## The volume per atom and density of crystals of space group P2/m compared

The table below lists the volume per atom and density of 8 crystals of space group P2/m, all calculated with PBE+D3(BJ) in VASP 6.6.1.

```
crystal    volume per atom (Å³)  density (g/cm³)
Bi2TeSeS                 28.981            7.524
HfSn3Te8                 30.287            7.106
BiSbSe3                  27.169            6.939
HfSn3Se8                 25.398            6.355
GeSn3Se8                 24.733            5.933
GaCuBr4                  24.720            5.070
HfSn3S8                  22.388            4.890
Zr2HfSnS8                22.088            4.612
```

The volume per atom is largest for HfSn3Te8, at 30.287 Å³, and smallest for Zr2HfSnS8, at 22.088 Å³. There is a general tendency for the density to be higher in crystals whose volume per atom is larger, even if not every pair follows it. One exception is HfSn3Te8 compared with Bi2TeSeS. Its volume per atom of 30.287 Å³ exceeds the 28.981 Å³ of Bi2TeSeS, while its density of 7.106 g/cm³ is lower than the 7.524 g/cm³ of Bi2TeSeS. Dividing the mean atomic mass, in u, by the volume per atom, in Å³, and multiplying by 1.6605 gives the density in g/cm³. Along HfSn3S8 22.388 Å³, HfSn3Se8 25.398 Å³, HfSn3Te8 30.287 Å³, where only one element is exchanged for its heavier neighbour in the same group, the volume per atom goes up each time.